Results of a calculation of ionisation energy, electron affinity and band gap for films that contain chlorine

The table below lists the ionisation energy, electron affinity and band gap of 15 films that contain chlorine, all of which were calculated with PBEsol in VASP 6.6.1. Before these calculations, the crystal structures had been relaxed with PBE.

```
crystal         crystal structure                     film  ionisation energy (eV)  electron affinity (eV)  band gap (eV)
LiCl(11-20)              wurtzite                   13.7 Å                   7.570                   1.819           5.75
K2PtCl6(111)                Fm-3m                   17.3 Å                   6.688                   4.854           1.83
KClO3(100)                   Pnma                   20.7 Å                   6.529                   1.201           5.33
Cs2TeCl6(111)               Fm-3m                    6.2 Å                   6.131                   3.305           2.83
YClO(100)                  P4/nmm                    9.8 Å                   5.989                   1.756           4.23
RbNaICl(110)                 P4mm                    9.7 Å                   5.740                   1.911           3.83
CuAgCl2(11-20)               P3m1                    5.9 Å                   5.636                   4.121           1.51
AgCl(001)               rock salt                   16.8 Å                   5.594                   4.728           0.87
Pb2ClOF(110)                 Cmme                    8.0 Å                   5.575                   3.082           2.49
CuCl(10-10)              wurtzite                   13.3 Å                   5.395                   4.308           1.09
CsCl(110)               rock salt                    7.5 Å                   5.307                   1.418           3.89
CsTlBrCl(110)                P4mm                   10.3 Å                   5.258                   2.129           3.13
Cs2BrCl(10-10)               R-3m                    8.9 Å                   5.073                   1.899           3.17
Li5I3Cl2(110)                   –  11 Å, Cl at the surface                   4.772                   1.811           2.96
TiBrCl(100)                P4/nmm                    6.9 Å                   4.012                   3.598           0.41
```

The calculated band gap reaches its largest value for LiCl(11-20), namely 5.75 eV, and its smallest for TiBrCl(100), namely 0.41 eV. Crystals with a larger band gap tend to have a smaller electron affinity, although the trend is not strict. One pair that departs from this trend is K2PtCl6(111) and TiBrCl(100). Although the band gap of K2PtCl6(111) is larger (1.83 eV compared with 0.41 eV), its electron affinity of 4.854 eV is larger than the 3.598 eV found for TiBrCl(100). Averaged over the 3 crystals that contain oxygen, the band gap comes to 4.02 eV, compared with 2.61 eV for the others.